**Results for films that contain gold: mean nearest-neighbour distance, density of states near the Fermi level and surface energy**

This section reports calculated mean nearest-neighbour distance, density of states near the Fermi level and surface energy for 12 films that contain gold. All values were obtained with PBE as implemented in Quantum ESPRESSO.

```
crystal          crystal structure    film  mean nearest-neighbour distance (Å)  DOS within 0.2 eV of the Fermi level (states/eV per atom)  surface energy (J/m²)
CuAgAu2Sn2(100)               Immm   4.0 Å                                2.717                                                      0.295                    0.6
CuAuSn(001)                 I4/mmm  13.0 Å                                2.745                                                      0.340                    0.6
AgAu(11-20)                WC type   8.7 Å                                2.820                                                      0.357                    0.9
CuAuSn2(001)                  Pnnm   8.7 Å                                2.707                                                      0.377                    0.7
CoAuSi4(11-20)                R-3m   7.8 Å                                2.319                                                      0.418                    1.0
In2Au(111)            antifluorite   7.7 Å                                2.899                                                      0.479                    0.5
In2AuSn2(001)                 C2/m  12.7 Å                                2.976                                                      0.504                    0.3
AgAu2Pd(11-20)               P-6m2   8.7 Å                                2.788                                                      0.526                    1.1
ScMnAu4(010)                  C2/m   3.6 Å                                2.663                                                      0.539                    1.2
Al4AuPd(11-20)                R-3m   4.2 Å                                2.547                                                      0.626                    1.2
AuPd(110)                   P4/nmm   6.1 Å                                2.805                                                      1.103                    1.3
Zr4CoAu(100)                  I422   6.7 Å                                2.605                                                      1.286                    1.7
```

- Crystals with a higher surface energy tend to have a higher density of states near the Fermi level as well, although the relation is not strict.
- One departure from the trend concerns AgAu(11-20) and In2AuSn2(001). With a surface energy of 0.9 J/m², AgAu(11-20) lies above In2AuSn2(001) at 0.3 J/m², but its density of states near the Fermi level, 0.357 states/eV per atom, is lower than that of In2AuSn2(001), 0.504 states/eV per atom.
- Another exception is found for CuAuSn2(001) and In2Au(111). Although CuAuSn2(001) has the higher surface energy, at 0.7 J/m² against 0.5 J/m², its density of states near the Fermi level of 0.377 states/eV per atom is lower than the 0.479 states/eV per atom obtained for In2Au(111).
- No crystal in the table exceeds the surface energy of Zr4CoAu(100), which is 1.7 J/m², and none falls below that of In2AuSn2(001), which is 0.3 J/m².